Calculated formation energy, lattice parameter a and density of crystals with the cubic perovskite structure

Using SIESTA, I obtained the formation energy, lattice parameter a and density of 9 crystals with the cubic perovskite structure at the AM05 level. These calculated values are listed in the table. Unlike the other columns, the mean atomic mass is not a result of the calculations but is fixed by the formula.

| crystal | formation energy (eV/atom) | a (Å) | mean atomic mass (u) | density (g/cm³) |
|---|---|---|---|---|
| PbZrO3 | -2.48 | 4.1550 | 69 | 8.0 |
| PbTiO3 | -2.37 | 3.9355 | 61 | 8.3 |
| SnPbO3 | -1.28 | 4.1133 | 75 | 8.9 |
| BaNbO3 | -2.97 | 4.0865 | 56 | 6.8 |
| CsSnI3 | -1.26 | 6.1838 | 126 | 4.4 |
| TiSnO3 | -2.28 | 3.9130 | 43 | 5.9 |
| LaAlO3 | -3.35 | 3.7825 | 43 | 6.6 |
| CsGeI3 | -1.17 | 5.9028 | 117 | 4.7 |
| CaTiO3 | -3.30 | 3.8460 | 27 | 4.0 |

The lattice parameter a ranges from 3.7825 Å for LaAlO3 to 6.1838 Å for CsSnI3. Crystals with a higher mean atomic mass tend to have a larger lattice parameter a as well, although the trend is not strict. The trend breaks down for PbTiO3 relative to BaNbO3. Its mean atomic mass is higher, at 61 u against 56 u, but its lattice parameter a is smaller, at 3.9355 Å against 4.0865 Å.